All entries are calculated values: the density and mean nearest-neighbour distance of 10 crystals of two elements, computed with Tersoff using LAMMPS 22 Jul 2025.

\begin{tabular}{lrrr}
\hline
crystal & structure & density (g/cm³) & mean nearest-neighbour distance (Å) \\
\hline
SiO2 & I-4 & 2.0 & 1.637 \\
BeO & zinc blende & 2.8 & 1.689 \\
SiC & Pmma & 3.1 & 1.820 \\
SiC & I-4m2 & 3.1 & 1.821 \\
Si15Ge & P3m1 & 2.5 & 2.354 \\
Si5Ge & Imm2 & 2.9 & 2.359 \\
SiGe & P2\_1/m & 3.9 & 2.377 \\
SiGe & C2/c & 3.9 & 2.379 \\
SiGe & Pbcm & 3.9 & 2.382 \\
Si5Ge7 & Cm & 4.2 & 2.394 \\
\hline
\end{tabular}

Among these crystals, Si5Ge7 has the highest density (4.2 g/cm³) and SiO2 the lowest density (2.0 g/cm³). Density and mean nearest-neighbour distance are positively correlated in this set: crystals whose density is higher mostly have a larger mean nearest-neighbour distance. One exception concerns SiC (Pmma) and Si15Ge. The density is higher for SiC (Pmma) (3.1 g/cm³) than for Si15Ge (2.5 g/cm³), whereas the mean nearest-neighbour distance is smaller for SiC (Pmma) (1.820 Å) than for Si15Ge (2.354 Å). For the crystals that contain germanium, 6 in number, the density averages 3.5 g/cm³. The others average 2.8 g/cm³.